Calculated formation energy, density of states near the Fermi level and band gap for crystals of space group F-43m

Calculations with WC in GPAW 26.7.0 give the formation energy, density of states near the Fermi level and band gap shown here. The set holds 10 crystals of space group F-43m. The calculations do not give the mean atomic mass. It follows directly from the formula.

```
crystal	mean atomic mass (u)	formation energy (eV/atom)	DOS within 0.2 eV of the Fermi level (states/eV per atom)	band gap (eV)
TiCu4Ru	67.19	-0.0200	1.05	0.00
NiCu2Sn	76.12	-0.0723	0.37	0.00
HfInIrRu	146.65	-0.5950	0.13	0.00
AlNiCu2	53.19	-0.2764	0.40	0.00
InNiCu2	75.15	-0.0316	0.42	0.00
TiCu4Pt	82.86	-0.2750	0.41	0.00
TiCu4Ag	68.32	-0.0535	0.69	0.00
NiCu2Ag	73.41	0.1650	0.45	0.00
TiCu4Ir	82.38	-0.1572	0.80	0.00
HfTlIrRu	169.04	-0.3018	0.17	0.00
```

There is a tendency here. Crystals with a higher formation energy mostly show a higher density of states near the Fermi level too. InNiCu2 goes against this. Its formation energy is higher than that of TiCu4Ir, -0.0316 eV/atom against -0.1572 eV/atom. Yet its density of states near the Fermi level is lower: 0.42 states/eV per atom against 0.80 states/eV per atom. A mean formation energy of -0.3513 eV/atom holds for the 3 crystals that contain iridium. The remaining crystals average -0.0805 eV/atom. NiCu2Ag has the highest formation energy in the table, at 0.1650 eV/atom. HfInIrRu has the lowest formation energy, at -0.5950 eV/atom. With WC, calculated band gaps tend to be smaller than measured values.